This table lists the density and effective hole mass of 7 crystals of three elements, as calculated with PBEsol in VASP 6.6.1.

```
crystal	density (g/cm³)	hole mass (mₑ)
Na2Ti3Cl8 (R3m)	2.889	4.328
WMo3O12 (P1)	5.124	2.676
Si2GeO6 (C2/c)	3.783	2.287
ZnSiO3 (R-3c)	4.431	1.666
YGaN2 (Pmc2_1)	5.455	1.027
Sc4Ga3N7 (Cm)	5.481	0.451
HfSn3O6 (P4/mmm)	7.727	0.399
```

With 7.727 g/cm³, HfSn3O6 has the highest density listed, while Na2Ti3Cl8 has the lowest at 2.889 g/cm³. In most cases, the crystals whose density is higher have a smaller effective hole mass. Not every pair follows this. For WMo3O12, the density is higher than for Si2GeO6 (5.124 g/cm³ against 3.783 g/cm³), but the effective hole mass is larger (2.676 mₑ against 2.287 mₑ).